What follows is a table of density of states near the Fermi level and mean nearest-neighbour distance for 16 crystals that contain silver, computed with VASP at the r2SCAN level. The mean atomic mass is included for reference and comes from the formula, not from the calculations.

```
crystal,structure,DOS within 0.2 eV of the Fermi level (states/eV per atom),mean atomic mass (u),mean nearest-neighbour distance (Å)
Al2NiCu4Ag,R3m,0.292,59.3,2.483
Al3CuAg,P3m1,0.248,50.5,2.503
AlCuAg,I4mm,0.213,66.1,2.591
CuAg,P3m1,0.273,85.7,2.606
Cu4Ag3Pt,Pmm2,0.233,96.6,2.631
Cu2AgPd3Sn2,Pm,0.344,99.0,2.726
LiAg2Ge,Heusler,0.235,73.8,2.754
Zn3Ag3Pb2,Pmm2,0.313,116.8,2.790
AlAg3,Pmmn,0.295,87.6,2.829
Ag4Bi,Ccce,0.301,128.1,2.846
LiMg2Ag,Heusler,0.319,40.9,2.869
In4Ag5Sn,Cm,0.315,111.7,2.903
In3Ag3Sn2,Pmm2,0.348,113.2,2.904
Ag3Hg,Cu3Au type,0.269,131.1,2.962
AgSbTe2,R-3m,0.195,121.2,3.027
InAg2Sn,P4/mmm,0.318,112.3,3.096
```

As a rule, though not without exceptions, the crystals whose mean nearest-neighbour distance is larger are also those whose mean atomic mass is higher. Set against Cu4Ag3Pt, LiMg2Ag breaks the pattern: with 2.869 Å its mean nearest-neighbour distance is larger than the 2.631 Å of Cu4Ag3Pt, but with 40.9 u its mean atomic mass is lower than the 96.6 u of Cu4Ag3Pt.